This table records the lattice parameter a, Young's modulus, maximum zone-centre phonon frequency without LO shift and formation energy obtained for 11 crystals of space group Pm that contain silver. All values were calculated with SevenNet-l3i5 in SevenNet 0.13.0. The calculations did not settle whether every crystal listed can be made. Some are known only on paper.

| crystal | a (Å) | Young's modulus (GPa) | max. phonon at Γ, no LO shift (cm⁻¹) | formation energy (eV/atom) |
|---|---|---|---|---|
| In3Ag2AuSn2 | 5.852 | 18 | 136.1 | -0.0494 |
| Cu9Ag3Sn4 | 5.803 | 48 | 190.1 | 0.0276 |
| Cu2AgGe | 4.713 | 51 | 206.0 | 0.0655 |
| Ag2PdSn | 5.253 | 52 | 153.3 | -0.1977 |
| InCu2Ag | 4.898 | 54 | 186.1 | 0.0156 |
| CoAg4PdSn2 | 4.903 | 54 | 164.8 | -0.0236 |
| Ni2Cu3AgSn2 | 5.397 | 69 | 209.9 | -0.0301 |
| NiCu4Ag | 4.461 | 98 | 253.3 | 0.0830 |
| CoCu4Ag | 4.524 | 113 | 265.1 | 0.1403 |
| Cu4AgIr | 4.572 | 114 | 236.3 | 0.1361 |
| Cu4AgPt | 4.518 | 114 | 235.3 | -0.0354 |

- Of the entries, 5 contain tin. Their mean Young's modulus was 48 GPa, compared with 91 GPa for the others.
- A higher maximum zone-centre phonon frequency without LO shift generally went together with a higher Young's modulus.
- Cu2AgGe was an exception when compared with CoAg4PdSn2. Its maximum zone-centre phonon frequency without LO shift was higher, 206.0 cm⁻¹ against 164.8 cm⁻¹, and yet its Young's modulus was lower, 51 GPa against 54 GPa.